Each of the 18 crystals of space group P3m1 that contain nitrogen in the table has its Poisson's ratio, transverse speed of sound and elastic constant C13 listed, as calculated with PBEsol in the unnamed code.

| crystal | Poisson's ratio | transverse speed of sound (km/s) | C13 (GPa) |
|---|---|---|---|
| Ti3AlN4 | 0.37 | 3.8 | 170 |
| HfMnN2 | 0.34 | 3.0 | 194 |
| ZrNbN | 0.30 | 3.6 | 122 |
| Ta3VN2 | 0.29 | 3.1 | 207 |
| Al2PN | 0.29 | 4.5 | 67 |
| TiNbN | 0.29 | 4.1 | 126 |
| HfNbN | 0.28 | 3.3 | 127 |
| Al2GaB3N6 | 0.27 | 5.9 | 110 |
| ZrHfRuN3 | 0.26 | 4.0 | 194 |
| HfNbV2N4 | 0.26 | 4.4 | 172 |
| ZrTiVN3 | 0.25 | 5.2 | 214 |
| Al2Ga3BN6 | 0.25 | 5.1 | 94 |
| Nb3VCN3 | 0.25 | 5.1 | 140 |
| WMo7N8 | 0.25 | 4.7 | 259 |
| ZrTiMo2N4 | 0.24 | 5.0 | 174 |
| TiVMo2N4 | 0.23 | 5.5 | 189 |
| Zr2HfC2N | 0.20 | 4.6 | 131 |
| Ti3VAl2N2 | 0.20 | 5.3 | 99 |

In this table, the elastic constant C13 and the transverse speed of sound are not related in any clear way. Calculations of this kind do not show whether all of these crystals can be made, and some of them exist only on paper.